### Results for films that contain sodium: ionisation energy and electron affinity

Below are 6 films that contain sodium. For each, the ionisation energy and electron affinity were calculated with PBE, using VASP 6.6.1. Before these calculations, all structures were relaxed with LDA.

```
crystal          crystal structure    film  ionisation energy (eV)  electron affinity (eV)
NaTiAsCl(11-20)                R3m   7.0 Å                    3.17                     3.1
NaAlSeS(11-20)                 R3m   5.4 Å                    4.55                     2.8
Na2S(110)             antifluorite  11.3 Å                    4.57                     2.3
NaNbO3(11-20)                  R3c  10.8 Å                    6.52                     3.9
NaCNO(11-20)                   R3m   3.5 Å                    6.55                     1.6
NaF(001)                 rock salt   6.8 Å                    6.77                     1.0
```

The ionisation energy and the electron affinity tend to move in opposite directions. Where the ionisation energy is higher, the electron affinity is mostly smaller. NaNbO3(11-20) is an exception. Its ionisation energy is higher than that of NaAlSeS(11-20) (6.52 eV against 4.55 eV). Yet its electron affinity, 3.9 eV, is larger than that of NaAlSeS(11-20), 2.8 eV. The ionisation energy reaches its maximum for NaF(001) and its minimum for NaTiAsCl(11-20). The two values are 6.77 eV and 3.17 eV. In ionisation energy, NaNbO3(11-20) and NaCNO(11-20) are nearly alike, at 6.52 eV and 6.55 eV. In electron affinity they differ clearly, at 3.9 eV and 1.6 eV.